Point defects in crystals that contain oxygen: change in volume per atom and distance to the site's neighbours

We calculated the change in volume per atom and distance to the site's neighbours of 7 point defects in crystals that contain oxygen. The method was PBEsol. The program was the unnamed code. The results are collected in the table below.

\begin{tabular}{lrrrr}
\hline
crystal & crystal structure & defect & change in volume (\%) & mean distance to neighbours (Å) \\
\hline
Bi2SeO2 & I4/mmm & Sb-doped, cell of 25 atoms & 2.34 & 3.56 \\
Ta2VO6 & P4\_2/mnm & S-doped, cell of 36 atoms & 2.48 & 2.30 \\
ZrHf3O8 & Pmm2 & 12.5\% N & 1.10 & 2.10 \\
YAlO3 & R32 & 2.38\% N & 0.29 & 2.09 \\
BaBiO3 & C2/m & 12.5\% As & -2.65 & 1.90 \\
SrTiO3 & I4/mcm & Mn-doped, cell of 40 atoms & -1.12 & 1.90 \\
Zr3TiO8 & P-43m & 6.25\% N & 0.65 & 1.88 \\
\hline
\end{tabular}

Let us start with the change in volume per atom. S-doped Ta2VO6 has the largest change in volume per atom in the table, at 2.48 %. BaBiO3 with 12.5% As has the smallest, at -2.65 %. The distance to the site's neighbours and the change in volume per atom tend to move together. Where the distance to the site's neighbours is larger, the change in volume per atom is usually larger too. A few crystals may not follow this. The trend has exceptions, and BaBiO3 with 12.5% As and Zr3TiO8 with 6.25% N are one example. BaBiO3 with 12.5% As has a larger distance to the site's neighbours than Zr3TiO8 with 6.25% N (1.90 Å versus 1.88 Å). Still, the change in volume per atom of BaBiO3 with 12.5% As is smaller (-2.65 % versus 0.65 %).